Crystals of space group P-4m2: minimum optical phonon frequency, lattice parameter a and density

The chgnet package calculations with CHGNet 0.3.0 gave the minimum optical phonon frequency, lattice parameter a and density of the 14 crystals of space group P-4m2 set out in the table. The mean atomic mass is not a calculated result. It follows directly from the formula.

| crystal | min. optical phonon at Γ (cm⁻¹) | a (Å) | density (g/cm³) | mean atomic mass (u) |
|---|---|---|---|---|
| ZnCdSe2 | 38.0 | 4.17 | 5.2 | 83.9 |
| Zn2SeS | 94.5 | 3.95 | 4.6 | 60.4 |
| CdZnS2 | 55.8 | 3.96 | 4.4 | 60.5 |
| GaInAs2 | 48.6 | 4.22 | 5.2 | 83.6 |
| HfVO4 | −164.3 | 3.50 | 7.4 | 48.9 |
| In2AsP | 27.4 | 4.31 | 5.0 | 83.9 |
| GaAl3N4 | 154.9 | 3.13 | 3.9 | 25.8 |
| AlInAs2 | 44.5 | 4.22 | 4.6 | 72.9 |
| HfTiO4 | −109.5 | 3.50 | 7.4 | 48.4 |
| Hf3VO8 | −183.5 | 3.55 | 9.0 | 59.5 |
| InAlSb2 | 21.6 | 4.53 | 4.8 | 96.3 |
| HfSnO4 | −108.8 | 3.60 | 8.6 | 60.2 |
| Hf3NbO8 | −42.3 | 3.59 | 9.3 | 63.0 |
| HfTi2WO8 | −193.2 | 3.92 | 6.3 | 48.8 |

Minimum optical phonon frequency runs from −193.2 cm⁻¹ for HfTi2WO8 up to 154.9 cm⁻¹ for GaAl3N4. By and large, the density falls as the minimum optical phonon frequency rises. Crystals whose minimum optical phonon frequency is higher tend to have a density that is lower.

It does not hold for Hf3NbO8 against HfTi2WO8: minimum optical phonon frequency −42.3 cm⁻¹ against −193.2 cm⁻¹, but density 9.3 g/cm³ against 6.3 g/cm³, so the density of Hf3NbO8 is higher. The 6 crystals that contain oxygen have a mean minimum optical phonon frequency of −133.6 cm⁻¹, against 60.7 cm⁻¹ for the others.

Phonon frequencies listed as negative are imaginary frequencies written in the usual way, and they show that this form of the structure is not stable.